This table covers 8 point defects in crystals that contain rubidium. For each crystal it gives the change in volume per atom, distance to the site's neighbours and substitution energy. The values come from calculations with SevenNet-l3i5, run in SevenNet.

```
crystal,crystal structure,defect,change in volume (%),mean distance to neighbours (Å),substitution energy (eV)
Cs2RbF3,Fmmm,"Se-doped, −1.2% biaxial strain in the (110) plane, cell of 30 atoms",2.496,3.28,4.777
Rb,bcc,"K-doped, cell of 32 atoms",0.390,4.96,0.002
Rb2Sc2Bi2S,I4/mmm,"Sn-doped, cell of 35 atoms",0.135,3.07,0.615
RbNiCl3,P6_3/mmc,"Co-doped, cell of 30 atoms",0.066,2.41,-0.157
CsRbCl2,P4/mmm,"Sr-doped, +2% biaxial strain in the (001) plane, cell of 32 atoms",-0.110,3.23,-1.501
RbFe2As2,I4/mmm,"K-doped, cell of 25 atoms",-0.728,3.79,-0.042
RbF,rock salt,"K-doped, cell of 32 atoms",-1.018,2.79,-0.089
RbZn4As3,P4/mmm,"Sr-doped, cell of 32 atoms",-2.731,3.90,-0.872
```

Se-doped Cs2RbF3 has the largest change in volume per atom in the table, at 2.496 %. Sr-doped RbZn4As3 has the smallest, at −2.731 %. In most cases, the crystal with the larger change in volume per atom also has the higher substitution energy. Compare Co-doped RbNiCl3 with K-doped RbFe2As2. The change in volume per atom is larger for Co-doped RbNiCl3 (0.066 % against −0.728 %). The substitution energy is lower for Co-doped RbNiCl3 (−0.157 eV against −0.042 eV). This runs against the tendency. The comparison of Sr-doped CsRbCl2 with K-doped RbF also runs against the tendency. The change in volume per atom is −0.110 % for Sr-doped CsRbCl2 and −1.018 % for K-doped RbF, so it is larger for Sr-doped CsRbCl2. The substitution energy is −1.501 eV for Sr-doped CsRbCl2 and −0.089 eV for K-doped RbF, so it is lower for Sr-doped CsRbCl2.

These defects are uncharged. Their energies refer to atoms exchanged with the pure elements.